**On the maximum atomic spin moments of crystals of space group P6/mmm**

For 11 crystals of space group P6/mmm, the maximum atomic spin moments were computed with the unnamed plane-wave code using r2SCAN. The values are collected in the table below. Before these calculations, all structures were relaxed with PBEsol. The mean atomic mass is not a calculated result. It follows directly from the chemical formula.

\begin{tabular}{lrr}
\hline
crystal & mean atomic mass (u) & max. spin moment of an atom (μB) \\
\hline
CeYNi6B4 & 52.0 & 0.7 \\
CeYIr6B4 & 118.8 & 0.6 \\
VCo6Ge6 & 64.6 & 2.1 \\
MnIrGe2 & 98.1 & 2.2 \\
FeSn & 87.3 & 2.4 \\
MgMn6Sn6 & 82.0 & 2.9 \\
ZrMn6Sn6 & 87.2 & 2.7 \\
BaTiGa4 & 77.3 & 1.1 \\
MnCoGe2 & 64.8 & 2.2 \\
HfMn6Sn6 & 93.9 & 2.6 \\
YMn6Sn6 & 87.0 & 2.7 \\
\hline
\end{tabular}

No clear relation between mean atomic mass and maximum atomic spin moment emerges from this table. Of the crystals listed, MgMn6Sn6 has the largest maximum atomic spin moment, at 2.9 μB, and CeYIr6B4 the smallest, at 0.6 μB. A mean maximum atomic spin moment of 2.7 μB holds for the 5 crystals that contain tin, and one of 1.5 μB for all other entries.